This table reports calculated gap between filled and empty levels, defect formation energy and outward shift of the neighbours for 6 point defects in crystals that contain aluminium. The calculations used r2SCAN in VASP 6.6.1.

| crystal | crystal structure | defect | gap between filled and empty levels (eV) | defect formation energy (eV) | mean outward shift of neighbours (Å) |
|---|---|---|---|---|---|
| Al2AsP | P-4m2 | As-on-P antisite, cell of 32 atoms | 1.59 | 0.220 | 0.06 |
| Al2GaBAs4 | Pm | Ga vacancy, cell of 31 atoms | 0.00 | 3.354 | −0.19 |
| AlGaIn2P4 | R3m | Ga-on-Al antisite, cell of 32 atoms | 1.24 | 0.492 | 0.00 |
| Y6AlGaC2 | Fm-3m | Ga-on-Y antisite, cell of 30 atoms | 0.00 | 2.067 | −0.17 |
| Al2InSb3 | Imm2 | Al-on-In antisite, cell of 30 atoms | 1.32 | 0.003 | −0.12 |
| Al2Ru | Fddd | Al vacancy, cell of 23 atoms | 0.00 | 3.593 | −0.07 |

Crystals with a larger gap between filled and empty levels tend to have a lower defect formation energy. The As-on-P antisite in Al2AsP and the Al-on-In antisite in Al2InSb3 run counter to this trend. The gap between filled and empty levels is 1.59 eV for the As-on-P antisite in Al2AsP and 1.32 eV for the Al-on-In antisite in Al2InSb3, whereas the defect formation energy is 0.220 eV and 0.003 eV, so that the defect formation energy of the As-on-P antisite in Al2AsP is higher despite its larger gap between filled and empty levels.

All defects are taken as neutral. Their energies are given for atoms exchanged with the pure elements.